## Calculated band gaps for crystals that contain germanium

The numbers in this table are calculated, not measured: band gaps for 10 crystals that contain germanium, from TASK runs in GPAW. Before these calculations, all structures had been relaxed with r2SCAN. The mean atomic mass is not a calculated result. It follows directly from the formula.

```
crystal,mean atomic mass (u),band gap (eV)
Ge11Sn5 (P3m1),87,0.000
Ge3SnTe4 (C2/m),106,0.198
Ge3Te2Se (C2/m),92,0.207
Ru2Ge3 (P-4c2),84,0.412
Si3Ge4Sn (Amm2),62,0.610
Si3Ge5 (P3m1),56,0.691
GeTe (R3m),100,0.777
Si7Ge (I-42m),34,0.902
Si7Ge5 (P3m1),47,0.984
HfGeO4 (I4_1/a),53,5.725
```

Of all crystals in the table, HfGeO4 has the largest band gap (5.725 eV) and Ge11Sn5 the smallest band gap (0.000 eV). Roughly speaking, mean atomic mass runs against band gap: a larger band gap mostly goes with a lower mean atomic mass. GeTe and Ru2Ge3 don't fit this. The band gap of GeTe is larger (0.777 eV vs. 0.412 eV), but its mean atomic mass of 100 u is higher than the 84 u of Ru2Ge3.